### Computed minimum direct gap, ionisation energy and electron affinity across sheets that contain tin

Here we compare minimum direct gap, ionisation energy and electron affinity for 9 sheets that contain tin. The values come from calculations with HSE06@PBE, run in GPAW 26.7.0. The structures were relaxed beforehand with rev-vdW-DF2, a different method.

```
crystal            form  minimum direct gap (eV)  ionisation energy (eV)  electron affinity (eV)
PtSn3Se8   single layer                     1.45                     6.2                     4.8
Sn2AsBr    single layer                     1.33                     5.3                     4.4
PtSnP2Se6  single layer                     1.60                     5.9                     4.3
SnPbBr4        2 layers                     3.22                     7.0                     4.0
CdSnP2S6       3 layers                     2.34                     6.0                     3.7
MgSnO2         2 layers                     2.61                     5.4                     3.4
SnPb2O3        2 layers                     2.65                     4.5                     2.5
HfSnO3         2 layers                     4.43                     5.6                     2.1
BaSn2PbF8  single layer                     5.61                     6.8                     1.4
```

In most cases, the minimum direct gap is smaller when the electron affinity is larger. This is a tendency, not a law. Take SnPbBr4 and MgSnO2. SnPbBr4 has the larger electron affinity, 4.0 eV against 3.4 eV. But its minimum direct gap is larger, 3.22 eV against 2.61 eV.